**Transverse speed of sound, elastic constant C11 and Young's modulus of crystals of space group R3m: calculated values**

Calculations with MACE-MPA-0 in MACE were made for 15 crystals of space group R3m, and the transverse speed of sound, elastic constant C11 and Young's modulus obtained from them are listed below.

```
crystal    transverse speed of sound (km/s)  C11 (GPa)  Young's modulus (GPa)
TlAuP2                                 1.15      81.99                  29.26
CdPbTeSe                               1.42      60.45                  39.49
GaInSbN                                1.85      79.56                  54.89
AlInSbN                                1.97      80.29                  55.01
Zn5Te4S                                1.99      77.47                  53.69
Mg2TeS                                 2.28      71.86                  42.19
MgCdO2                                 2.55     142.27                  84.85
Al2SbAs                                2.65     101.95                  72.22
HfNbSiC                                2.76     269.46                 173.65
GeSnC3                                 2.96     215.25                 140.91
CdAl2O4                                3.00     245.51                 118.79
AlFe3N4                                3.04     224.28                 126.03
NbVPC                                  3.51     321.42                 199.95
Al4AsP3                                3.95     159.74                 109.49
LuSc3AlN5                              4.92     402.54                 352.16
```

As a tendency, the elastic constant C11 increased along with the Young's modulus across the table. An exception was found in Zn5Te4S and TlAuP2. Although the Young's modulus was higher for Zn5Te4S (53.69 GPa) than for TlAuP2 (29.26 GPa), the elastic constant C11 of Zn5Te4S was lower: 77.47 GPa against 81.99 GPa. Averaged over the 3 crystals that contain tellurium, the Young's modulus came to 45.12 GPa, against 126.43 GPa for the remaining crystals. The values of the Young's modulus spanned the range between TlAuP2, with 29.26 GPa, and LuSc3AlN5, with 352.16 GPa.

It should be kept in mind that some of these crystals existed only on paper, and calculations of this kind did not establish whether each could be made.